Listed in the table are the formation energy, Debye temperature and estimated Vickers hardness of 8 crystals of four elements, computed with PET-OMAD-S using the UPET 0.3.1 code.

```
crystal      structure  formation energy (eV/atom)  elastic Debye temperature (K)  estimated Vickers hardness (GPa)
In6SbAs4P         P3m1                      −0.161                          202.4                                 3
AlGaIn2Sb4        P3m1                      −0.078                          213.4                                 3
AlIn2SbAs2          Cm                      −0.197                          240.0                                 4
In4SbAsP2        P-42m                      −0.139                          240.3                                 4
Al2Ga2SbAs3      P-4m2                      −0.273                          307.2                                 5
Al2InAsP2        I-4m2                      −0.393                          356.8                                 5
SiGe4SnN8           Pm                      −0.246                          524.4                                11
Al2Ga2PN3           Pm                      −0.709                          545.1                                10
```

The formation energy runs against the Debye temperature here. In most pairs of crystals, the one with the higher Debye temperature has the lower formation energy. One exception is worth pointing out: AlGaIn2Sb4 has a higher Debye temperature than In6SbAs4P (213.4 K against 202.4 K), but its formation energy is higher, −0.078 eV/atom compared with −0.161 eV/atom. Of all the crystals in the table, AlGaIn2Sb4 has the highest formation energy, at −0.078 eV/atom, and Al2Ga2PN3 the lowest formation energy, at −0.709 eV/atom. The 5 crystals that contain antimony have a mean formation energy of −0.170 eV/atom, while the rest average −0.449 eV/atom.